Point defects in crystals that contain silicon, calculated change in volume per atom, distance to the site's neighbours and density of states near the Fermi level

Listed: change in volume per atom, distance to the site's neighbours and density of states near the Fermi level of 11 point defects in crystals that contain silicon. All values were calculated with PBE in CP2K 2026.2.

```
crystal      crystal structure                                            defect  change in volume (%)  mean distance to neighbours (Å)  DOS within 0.4 eV of the Fermi level (states/eV per atom)
Si2GeSnC2                 P3m1                                          12.5% As                -0.784                           2.0703                                                        0.1
NbV2WSi8                  Pmmm                        Ti-doped, cell of 24 atoms                 1.325                           2.6363                                                        0.3
TiNbSi2Ge2                  C2                                             25% W                -0.993                           2.7404                                                        0.4
Si3C                     P-4m2                                            25% As                 9.659                           2.3712                                                        0.2
HfTiSi2Ge2                F222                                             25% W                -2.385                           2.7549                                                        0.3
Pt2Ir2Si3Ge                 Pm                                          16.7% As                 1.607                           2.6583                                                        0.2
SrNbRu2Si2                P4mm                                            25% Bi                 5.247                           2.8681                                                        0.6
CoNi4Si10               I4/mmm                                            10% As                 3.075                           2.6374                                                        0.3
Si3Ge2C                   Imm2                                             10% P                -1.001                           2.3445                                                        0.1
Si2Ge3Pb                    Cm                                            25% Al                 1.060                           2.5075                                                        0.2
SiGe2Sn                   P3m1  12.5% As, +2% biaxial strain in the (0001) plane                 0.586                           2.6512                                                        0.2
```

The largest change in volume per atom in the table is found for Si3C with 25% As (9.659 %), the smallest for HfTiSi2Ge2 with 25% W (-2.385 %). Sorting by the change in volume per atom gives no clear ordering of the density of states near the Fermi level. Averaged over the 7 crystals that contain germanium, the change in volume per atom is -0.273 %. Over the remaining crystals it is 4.827 %.